# Electron affinity, mean nearest-neighbour distance and band gap across a set of films that contain aluminium

Here we look at 15 films that contain aluminium. For each one, the electron affinity, mean nearest-neighbour distance and band gap were computed with PBE, using the unnamed plane-wave code, and the results are collected in the table.

| crystal | crystal structure | film | electron affinity (eV) | mean nearest-neighbour distance (Å) | band gap (eV) |
|---|---|---|---|---|---|
| AlN(11-20) | P6_3/mmc | 5.0 Å | 3.1 | 1.884 | 1.96 |
| ScAlO3(11-20) | R3c | 7.7 Å | 2.8 | 1.886 | 3.74 |
| AlGaPN(11-20) | R3m | 3.5 Å | 4.1 | 1.904 | 0.74 |
| ScAlN2(001) | – | 9 Å, Al at the surface | 4.8 | 2.067 | 0.55 |
| Al5As2P3(11-20) | R3m | 4.0 Å | 3.7 | 2.339 | 2.13 |
| AlGa4P5(100) | Imm2 | 7.8 Å | 4.1 | 2.355 | 1.36 |
| AlBSb2(11-20) | R3m | 8.1 Å | 4.3 | 2.375 | 0.40 |
| Al2SbP(110) | – | 8 Å, Sb at the surface | 4.2 | 2.413 | 0.17 |
| GaAlAs2(100) | Pmn2_1 | 6.1 Å | 4.8 | 2.470 | 0.38 |
| AlGa2In3As3P3(10-10) | P31m | 18.5 Å | 4.1 | 2.474 | 0.69 |
| Al3Ga3Sb2As4(010) | Cm | 18.8 Å | 4.1 | 2.513 | 0.64 |
| AlInAs2(11-20) | R3m | 6.3 Å | 4.7 | 2.515 | 0.50 |
| AlGa2In2As5(11-20) | R3m | 8.4 Å | 4.0 | 2.522 | 1.08 |
| AlIn2SbP2(100) | Imm2 | 10.5 Å | 4.1 | 2.524 | 0.80 |
| AlInBiAs(11-20) | R3m | 11.2 Å | 4.2 | 2.593 | 0.38 |

As a rough rule, crystals with a larger band gap tend to have a smaller electron affinity. The trend breaks for ScAlN2(001) and Al2SbP(110): ScAlN2(001) has a larger band gap (0.55 eV, against 0.17 eV for Al2SbP(110)), but the electron affinity of ScAlN2(001) is larger, at 4.8 eV against 4.2 eV.